Calculated surface energy and mean nearest-neighbour distance of films that contain nitrogen

The table lists the surface energy and mean nearest-neighbour distance of 7 films that contain nitrogen, which I calculated with CHGNet 0.3.0+D3(BJ) in the chgnet package.

```
crystal         crystal structure    film  surface energy (J/m²)  mean nearest-neighbour distance (Å)
Si3N4(0001)                P6_3/m   5.8 Å                   2.60                                1.672
YSc2InN4(100)               I-4m2   4.6 Å                   0.86                                2.169
AlGa4InN6(010)                 Cm   4.9 Å                   1.38                                1.896
Sc2InN3(100)                 C2/m  14.4 Å                   1.48                                2.183
MgSiN2(100)                Pna2_1   5.3 Å                   1.91                                1.766
Ge3N4(0001)                P6_3/m   7.7 Å                   1.67                                1.814
Si2GeN4(001)               P2_1/m  13.6 Å                   1.98                                1.747
```

Crystals with a higher surface energy mostly have a smaller mean nearest-neighbour distance. This does not hold for Sc2InN3(100) and YSc2InN4(100). With 1.48 J/m² against 0.86 J/m², Sc2InN3(100) has the higher surface energy, yet its mean nearest-neighbour distance is larger: 2.183 Å against 2.169 Å. The largest mean nearest-neighbour distance I found is that of Sc2InN3(100) (2.183 Å). The smallest mean nearest-neighbour distance is that of Si3N4(0001) (1.672 Å).